**Computed values of mean nearest-neighbour distance and density across crystals of two elements**

Calculations with SevenNet-0 in SevenNet were carried out for 16 crystals of two elements. The table gives the resulting mean nearest-neighbour distance and density. The mean atomic mass requires no calculation of the crystal, as it is fixed by the chemical formula.

| crystal | structure | mean nearest-neighbour distance (Å) | density (g/cm³) | mean atomic mass (u) |
|---|---|---|---|---|
| TiO2 | P3_221 | 1.82 | 2.20 | 27 |
| K2O | antifluorite | 2.80 | 2.31 | 31 |
| Si4Ge | Cm | 2.37 | 2.93 | 37 |
| Rb2Se | antifluorite | 3.52 | 3.09 | 83 |
| ZrSi2 | Cmcm | 2.58 | 4.83 | 49 |
| PbBr2 | rutile | 3.06 | 5.07 | 122 |
| AgCl | rock salt | 2.81 | 5.37 | 72 |
| ZrO2 | Pca2_1 | 2.11 | 5.79 | 41 |
| SiPb | wurtzite | 2.73 | 6.20 | 118 |
| AlMo | P2/m | 2.65 | 6.45 | 61 |
| GeC | rock salt | 2.19 | 6.74 | 42 |
| Cd2Pd | I4/mcm | 2.81 | 9.04 | 110 |
| SrPb3 | Cu3Au type | 3.56 | 9.20 | 177 |
| Ni4Mo | I4/m | 2.52 | 9.38 | 66 |
| AlW3 | Fm-3m | 2.73 | 15.29 | 145 |
| CoIr2 | CdI2 type | 2.62 | 18.39 | 148 |

A higher mean atomic mass mostly goes together with a higher density in this table. Not every pair follows the trend, however. Rb2Se has a higher mean atomic mass than GeC, with 83 u compared with 42 u, but its density of 3.09 g/cm³ is lower than the 6.74 g/cm³ of GeC. That Rb2Se is less dense than GeC while having heavier atoms is explained by the space these atoms take up. The volume per atom is 44.783 Å³, compared with 10.433 Å³ for GeC. The comparison of PbBr2 with Ni4Mo gives a further counterexample. Here PbBr2 has the higher mean atomic mass (122 u versus 66 u), and its density, at 5.07 g/cm³, is nevertheless lower than the value of 9.38 g/cm³ for Ni4Mo. Density is the mean atomic mass divided by the volume per atom. The volume per atom of PbBr2 is 40.069 Å³, against 11.713 Å³ for Ni4Mo, and this difference outweighs the greater atomic mass of PbBr2. Averaged over the 3 crystals that contain oxygen, the density is 3.43 g/cm³. For the others, the average is 7.84 g/cm³. At the two ends of the range in density are TiO2, with 2.20 g/cm³, and CoIr2, with 18.39 g/cm³.